We computed band gap and ionisation energy with PBEsol in GPAW 26.7.0 for 9 films with (100) faces, and the table gives the results.

| crystal | crystal structure | film | band gap (eV) | ionisation energy (eV) |
|---|---|---|---|---|
| GePbSeS(100) | Pmn2_1 | 6.1 Å | 0.4 | 4.481 |
| Al2GaSb3(100) | Imm2 | 8.7 Å | 0.6 | 4.792 |
| Ag2S(100) | Cmcm | 7.0 Å | 0.7 | 5.013 |
| In2O3(100) | C2/m | 17.4 Å | 0.8 | 6.433 |
| Bi2Se3(100) | Pnma | 11.7 Å | 0.9 | 5.283 |
| Pb4TeSe2S(100) | C2/m | 14.2 Å | 1.0 | 5.290 |
| GaInS2(100) | Pmn2_1 | 3.8 Å | 1.1 | 5.687 |
| InAlN2(100) | Pna2_1 | 5.7 Å | 1.3 | 5.487 |
| PbClF(100) | P4/nmm | 6.1 Å | 3.2 | 6.227 |

There is a clear tendency in the table for a larger band gap to come with a higher ionisation energy. Look at InAlN2(100) and In2O3(100) to see that the rule is not strict: InAlN2(100) has a larger band gap (1.3 eV against 0.8 eV), but a lower ionisation energy (5.487 eV against 6.433 eV).